## Crystals of space group P-6m2 that contain nitrogen: lattice parameter a, density, minimum direct gap and formation energy

The table below lists 9 crystals of space group P-6m2 that contain nitrogen with their lattice parameter a, density, minimum direct gap and formation energy, all calculated with rev-vdW-DF2 in VASP.

```
crystal,a (Å),density (g/cm³),minimum direct gap (eV),formation energy (eV/atom)
Ga2NCl,3.2551,3.848,0.6,-0.3993
GaN,3.2178,5.098,1.6,-0.2289
AlN,3.1501,2.864,1.8,-1.1199
GaB5As3N3,3.1319,3.896,0.3,0.5512
AlGa2BN4,3.0603,3.414,1.5,-0.1977
Ga3B3PN5,3.0359,3.462,0.3,0.0943
AlB5P3N3,3.0129,2.317,0.6,-0.0280
B4AsN3,2.8139,2.923,0.3,0.1814
BN,2.5106,2.331,4.4,-1.3676
```

On the whole, the formation energy goes down as the minimum direct gap goes up: where the minimum direct gap is larger, the formation energy is mostly lower. The trend does not hold for AlGa2BN4 and Ga2NCl. The minimum direct gap is 1.5 eV for AlGa2BN4 and 0.6 eV for Ga2NCl, while the formation energy is -0.1977 eV/atom for AlGa2BN4, which is higher than the -0.3993 eV/atom of Ga2NCl. Going down the group in the series BN 4.4 eV, AlN 1.8 eV, GaN 1.6 eV, the minimum direct gap decreases at every step.